How crystals of three elements compare in shear modulus, elastic constant C11, density and formation energy

For 13 crystals of three elements, the shear modulus, elastic constant C11, density and formation energy were calculated with PBE in VASP, and the table gathers the results.

| crystal | shear modulus (GPa) | C11 (GPa) | density (g/cm³) | formation energy (eV/atom) |
|---|---|---|---|---|
| LiMg2Zn (Heusler) | 31.2 | 61.8 | 2.76 | −0.14 |
| AlInS3 (R-3) | 32.7 | 139.7 | 3.93 | −0.76 |
| AlBAs2 (P3m1) | 57.9 | 158.4 | 4.18 | 0.00 |
| CaHfS3 (R32) | 27.5 | 100.9 | 4.41 | −1.72 |
| YSc2N3 (I4/mmm) | 135.9 | 361.6 | 4.81 | −1.79 |
| TiNiSi2 (P4/mmm) | 44.3 | 193.1 | 5.25 | −0.51 |
| Sn2SeS (R-3m) | 29.8 | 88.7 | 5.48 | −0.43 |
| HfGeO4 (I-4m2) | 59.0 | 302.0 | 6.91 | −2.51 |
| AlNi2Mo (Heusler) | 40.4 | 208.0 | 7.74 | −0.20 |
| AlGaAu (half-Heusler) | 25.1 | 104.7 | 8.57 | −0.33 |
| Ti2NbPt (Heusler) | 66.2 | 279.0 | 9.92 | −0.53 |
| TaNbMo3 (R3m) | 92.0 | 351.0 | 11.20 | −0.14 |
| DyPtBi (half-Heusler) | 30.1 | 116.2 | 12.08 | −0.94 |

No other crystal in the table reaches the elastic constant C11 of YSc2N3, 361.6 GPa, and none falls below that of LiMg2Zn, 61.8 GPa. Sorting the table by shear modulus reveals a broad trend: crystals with a higher shear modulus mostly have a higher elastic constant C11 too.

LiMg2Zn and AlGaAu do not fit the pattern. The shear modulus of LiMg2Zn, 31.2 GPa, is higher than that of AlGaAu, 25.1 GPa, but its elastic constant C11 is lower: 61.8 GPa versus 104.7 GPa. A close match in shear modulus does not guarantee one in elastic constant C11. AlBAs2 (57.9 GPa) and HfGeO4 (59.0 GPa) show this, with elastic constants C11 of 158.4 GPa and 302.0 GPa. Those that contain sulfur, 3 in all, reach a mean elastic constant C11 of 109.8 GPa, while the remaining crystals average 213.6 GPa.